**A table of minimum direct gap, ionisation energy and electron affinity for films with (110) faces that contain germanium**

The table lists the minimum direct gap, ionisation energy and electron affinity of 12 films with (110) faces that contain germanium, which I calculated with PBEsol in VASP 6.6.1.

```
crystal	crystal structure	film	minimum direct gap (eV)	ionisation energy (eV)	electron affinity (eV)
GeSe2(110)	I-42d	12.2 Å	1.46	6.1	4.646
CdGeP2(110)	I-42d	8.1 Å	1.01	5.3	4.499
Cd2Ge2As3N(110)	–	8 Å, N at the surface	0.66	5.0	4.442
HfPtGe(110)	half-Heusler	4.3 Å	0.24	4.2	3.974
GeSn(110)	zinc blende	10.8 Å, H-capped	0.52	4.4	3.939
Ge(110)	Ia-3	7.4 Å, H-capped	0.57	4.4	3.877
Si3Ge(110)	Pmn2_1	10.4 Å, H-capped	1.50	4.9	3.653
Si2Ge(110)	C2/m	11.1 Å, H-capped	1.47	4.7	3.638
SiGe(110)	zinc blende	7.8 Å, H-capped	1.14	4.5	3.398
SiGeSn(110)	C2/m	7.9 Å, H-capped	2.03	4.9	3.340
CaGeN2(110)	I-42d	3.8 Å	1.65	4.4	2.750
Li2GeO3(110)	Cmc2_1	4.8 Å	3.44	5.9	2.505
```

The minimum direct gap and the electron affinity tend to run against each other: a larger minimum direct gap mostly comes with a smaller electron affinity. Compared with GeSn(110), GeSe2(110) has a larger minimum direct gap (1.46 eV against 0.52 eV) and still an electron affinity that is larger (4.646 eV against 3.939 eV). The minimum direct gap ranges from 0.24 eV for HfPtGe(110) to 3.44 eV for Li2GeO3(110).